### Computed elastic constant C13, Debye temperature, elastic constant C33 and Young's modulus for crystals of space group I4/mmm

Here we look at 9 crystals of space group I4/mmm. For each one, PET-OMat-S calculations in UPET gave the elastic constant C13, Debye temperature, elastic constant C33 and Young's modulus shown in the table.

| crystal | C13 (GPa) | elastic Debye temperature (K) | C33 (GPa) | Young's modulus (GPa) |
|---|---|---|---|---|
| Sr2MnS4 | 38.29 | 277.9 | 103.4 | 55 |
| Cd4SnSe5 | 33.72 | 232.7 | 100.7 | 70 |
| CuPdSn | 87.14 | 250.2 | 132.1 | 93 |
| YGa2Pt2 | 95.14 | 235.1 | 192.2 | 104 |
| InNi3 | 141.79 | 338.4 | 187.3 | 142 |
| FeCo8 | 141.95 | 467.6 | 236.2 | 223 |
| Zr2Nb3N5 | 139.11 | 537.7 | 516.3 | 270 |
| WMo8 | 156.38 | 426.2 | 443.4 | 299 |
| HfTi2N3 | 125.36 | 635.0 | 488.9 | 371 |

In most cases a crystal with a higher Debye temperature than another also has a higher elastic constant C33. Not every pair follows this. For Sr2MnS4 and YGa2Pt2 the Debye temperature is 277.9 K and 235.1 K, and the elastic constant C33 is 103.4 GPa and 192.2 GPa, so Sr2MnS4 has the higher Debye temperature but the lower elastic constant C33. HfTi2N3 has the highest Debye temperature, 635.0 K, and Cd4SnSe5 the lowest, 232.7 K.